The table lists the lattice parameter c, elastic constant C11 and elastic constant C13 of 6 crystals of space group P-6m2 that contain selenium, calculated with SevenNet-l3i5+D3(BJ) in SevenNet 0.13.0. Only the mean atomic mass is taken directly from the formula.

| crystal | c (Å) | C11 (GPa) | mean atomic mass (u) | C13 (GPa) |
|---|---|---|---|---|
| WTeSe | 13.2777 | 126.48 | 130.14 | 18.1 |
| WMoSe2S2 | 12.3725 | 172.17 | 83.64 | 17.5 |
| In2SeS | 16.4620 | 68.39 | 85.17 | 16.3 |
| MoTeSe | 13.2762 | 118.49 | 100.84 | 14.9 |
| GaInSeS | 16.1525 | 75.00 | 73.89 | 14.4 |
| GaInSe2 | 16.4372 | 64.99 | 85.62 | 13.9 |

At the extremes of elastic constant C13 stand WTeSe with 18.1 GPa and GaInSe2 with 13.9 GPa. Where the elastic constant C13 is higher, the elastic constant C11 is mostly higher too. An exception is WTeSe: its elastic constant C13 is higher than that of WMoSe2S2 (18.1 GPa against 17.5 GPa), yet its elastic constant C11 is lower (126.48 GPa against 172.17 GPa). Among the crystals, 3 contain indium. Their mean elastic constant C13 is 14.9 GPa, that of the others 16.8 GPa.